## Table: band gap, density and mean nearest-neighbour distance for crystals of four elements

For 7 crystals of four elements we calculated the band gap, density and mean nearest-neighbour distance with revPBE+D3 in GPAW, and the results are in the table below. Unlike the other columns, the mean atomic mass needs no calculation beyond the formula.

| crystal | structure | band gap (eV) | mean atomic mass (u) | density (g/cm³) | mean nearest-neighbour distance (Å) |
|---|---|---|---|---|---|
| BiSbTeSe2 | R3m | 0.394 | 123.26 | 6.93 | 2.9160 |
| RbKIBr | P4/mmm | 4.152 | 82.84 | 2.89 | 3.6187 |
| AlInAsP | R3m | 0.834 | 61.92 | 4.24 | 2.4781 |
| InBAsP | R3m | 0.000 | 57.88 | 5.01 | 2.2092 |
| CsKTeCl6 | F-43m | 2.643 | 56.92 | 2.97 | 2.8165 |
| MgZnCdO3 | P3m1 | 0.617 | 41.68 | 5.04 | 2.0204 |
| Mg2SiGeO6 | R3 | 4.535 | 24.53 | 4.28 | 1.8710 |

Of all crystals in the table, RbKIBr has the largest mean nearest-neighbour distance (3.6187 Å) and Mg2SiGeO6 the smallest mean nearest-neighbour distance (1.8710 Å). On the whole, the mean nearest-neighbour distance and the mean atomic mass go up together: a larger mean nearest-neighbour distance tends to come with a higher mean atomic mass. The trend breaks for RbKIBr and BiSbTeSe2. RbKIBr has a mean nearest-neighbour distance of 3.6187 Å and BiSbTeSe2 one of 2.9160 Å, yet the mean atomic mass is 82.84 u for RbKIBr and 123.26 u for BiSbTeSe2, so lower for RbKIBr.